The table lists 11 films with (100) faces with their mean nearest-neighbour distance and surface energy, calculated with PET-OMat-S in UPET 0.3.1.

```
crystal         crystal structure    film  mean nearest-neighbour distance (Å)  surface energy (J/m²)
BaCoNiAs2(100)              I-4m2   6.1 Å                                 2.49                   0.71
Al3In2P5(100)                Imm2   6.0 Å                                 2.40                   0.79
CaMnBi2(100)               P4/nmm   4.6 Å                                 2.97                   0.42
Cu2As(100)                 P4/nmm   3.7 Å                                 2.44                   0.74
InCd2CuS4(100)              I-42m   5.6 Å                                 2.41                   0.73
TiGe2(100)                   Fddd   6.3 Å                                 2.57                   1.48
AlGa2As2P(100)              I-4m2   4.0 Å                                 2.37                   0.53
Mn2Fe3(100)                  C2/m  11.5 Å                                 2.41                   2.67
NbAs2(100)                   C2/m   4.1 Å                                 2.59                   0.90
GaIn5Pt3(100)               I-4m2   9.1 Å                                 2.70                   0.69
Ta2Ga3(100)                  P4/m   9.5 Å                                 2.69                   1.43
```

Surface energy: maximum for Mn2Fe3(100) (2.67 J/m²), minimum for CaMnBi2(100) (0.42 J/m²). The mean nearest-neighbour distance does not follow the surface energy in any clear way here.